Using VASP with revPBE+D3(BJ), the mean nearest-neighbour distance, lattice parameter c and density were computed for 9 crystals of space group R3m. The table below summarises the results.

| crystal | mean nearest-neighbour distance (Å) | c (Å) | density (g/cm³) |
|---|---|---|---|
| In2TeSe | 2.752 | 25.147 | 5.7 |
| In2SbAs | 2.687 | 21.880 | 5.6 |
| Ga2TeSe | 2.506 | 23.881 | 5.4 |
| MgSnN2 | 2.044 | 16.756 | 5.1 |
| AlAgSeS | 2.304 | 19.784 | 4.5 |
| AlCuSeS | 2.253 | 18.401 | 4.3 |
| Al2SbAs | 2.500 | 20.424 | 4.1 |
| Al2TeSe | 2.539 | 24.515 | 4.1 |
| NaAlSeS | 2.325 | 21.909 | 2.7 |

The mean nearest-neighbour distance and the lattice parameter c generally rose together: a larger mean nearest-neighbour distance mostly went with a larger lattice parameter c. Compared with Ga2TeSe, In2SbAs had a larger mean nearest-neighbour distance, 2.687 Å against 2.506 Å, and yet a smaller lattice parameter c, 21.880 Å against 23.881 Å, contrary to the tendency. Splitting the table gave a mean lattice parameter c of 24.514 Å for the 3 crystals that contain tellurium and of 19.859 Å for the others. No crystal in the table exceeded In2TeSe in lattice parameter c (25.147 Å), and none fell below MgSnN2 (16.756 Å). The series Al2TeSe 24.515 Å, Ga2TeSe 23.881 Å, In2TeSe 25.147 Å differed only in one element, taken from successive rows of the same group, yet the lattice parameter c went up at some steps and down at others. Calculations of this type could not tell whether each of the crystals was possible to make, and a number of them existed only on paper.